**Band gaps of crystals that contain molybdenum**

For 7 crystals that contain molybdenum, band gaps were computed. The method was HSEsol, and the program was VASP. The table shows the results. The crystal structures were relaxed beforehand with rev-vdW-DF2, a different method. Unlike the other values, the mean atomic mass is fixed by the formula.

```
crystal            mean atomic mass (u)  band gap (eV)
WMo3Te6Se2 (P3m1)                116.27           1.03
Mo2Te3Se (P2_1/m)                108.95           1.10
Mo4Te6SeS (Pm)                   105.04           1.03
MoTeSe (P6_3mc)                  100.84           1.09
MoSn3Te2Se6 (Pm)                  98.43           0.00
Mo4Te5SeS2 (P3m1)                 97.07           0.17
ZrMo2SnS8 (P2)                    54.86           0.00
```

Sorted by band gap, the crystals show a mostly rising mean atomic mass. A crystal with a larger band gap usually has a higher mean atomic mass. Compare MoTeSe and WMo3Te6Se2. For MoTeSe, the band gap is 1.09 eV, for WMo3Te6Se2 it is 1.03 eV. So the band gap of MoTeSe is larger. But the mean atomic mass of MoTeSe, 100.84 u, is lower than that of WMo3Te6Se2, 116.27 u.